Minimum optical phonon frequency, Young's modulus and Poisson's ratio across a set of crystals that contain aluminium

Here are the minimum optical phonon frequency, Young's modulus and Poisson's ratio I got for 10 crystals that contain aluminium. All values were calculated in MACE 0.3.16 with MACE-MPA-0.

| crystal | structure | min. optical phonon at Γ (cm⁻¹) | Young's modulus (GPa) | Poisson's ratio |
|---|---|---|---|---|
| AlGa2InO6 | R3 | 142.82 | 218 | 0.3022 |
| Mn2AlCu | Pmmm | 142.71 | 160 | 0.2940 |
| Al4CuRh | P4/mmm | 97.25 | 138 | 0.2924 |
| Al2CoPt | P2_1 | 97.25 | 217 | 0.2889 |
| Al2GaInN4 | P2/m | 96.70 | 319 | 0.2709 |
| Lu2NbAlO7 | Cm | 87.48 | 127 | 0.3230 |
| AlGa5AsP5 | Cm | 62.21 | 87 | 0.3008 |
| Al2GaBSb4 | Pmm2 | 52.81 | 63 | 0.3181 |
| Al4InSbAs4 | Imm2 | 52.13 | 74 | 0.3129 |
| Al2InAs3 | Cm | 47.43 | 77 | 0.3123 |

In terms of Poisson's ratio, Lu2NbAlO7 was at the top with 0.3230 and Al2GaInN4 at the bottom with 0.2709. There was a general tendency for a higher Young's modulus to go with a lower Poisson's ratio. One exception was AlGa2InO6: its Young's modulus was higher than that of Al4CuRh (218 GPa against 138 GPa), yet its Poisson's ratio was higher (0.3022 against 0.2924).